Below are the minimum direct gap, effective hole mass and effective electron mass of 7 crystals with the half-Heusler structure, obtained from LDA calculations in Elk. Before these calculations, the geometries were relaxed with PBE.

| crystal | minimum direct gap (eV) | hole mass (mₑ) | electron mass (mₑ) |
|---|---|---|---|
| ZrPtSn | 1.57 | 0.44 | 0.85 |
| HfPtSn | 1.80 | 0.39 | 0.77 |
| HfPtGe | 0.94 | 0.29 | 0.22 |
| ScPtSb | 0.49 | 0.17 | 0.11 |
| TaFeSb | 1.45 | 0.95 | 0.34 |
| ZrPtGe | 1.58 | 0.36 | 1.13 |
| TiPtSn | 1.43 | 0.73 | 0.58 |

No crystal in the table exceeds HfPtSn in minimum direct gap, at 1.80 eV, and none falls below ScPtSb, at 0.49 eV. Ordered by minimum direct gap, the crystals fall roughly into the same order of effective electron mass. One departure from this trend concerns HfPtSn and ZrPtSn. Although the minimum direct gap of HfPtSn is larger (1.80 eV versus 1.57 eV), its effective electron mass is smaller (0.77 mₑ versus 0.85 mₑ). A mean minimum direct gap of 1.60 eV is found for the 3 crystals that contain tin, compared with 1.11 eV for all others. In the series TiPtSn 1.43 eV, ZrPtSn 1.57 eV, HfPtSn 1.80 eV, where a single element descends one group of the periodic table, the minimum direct gap grows at each step.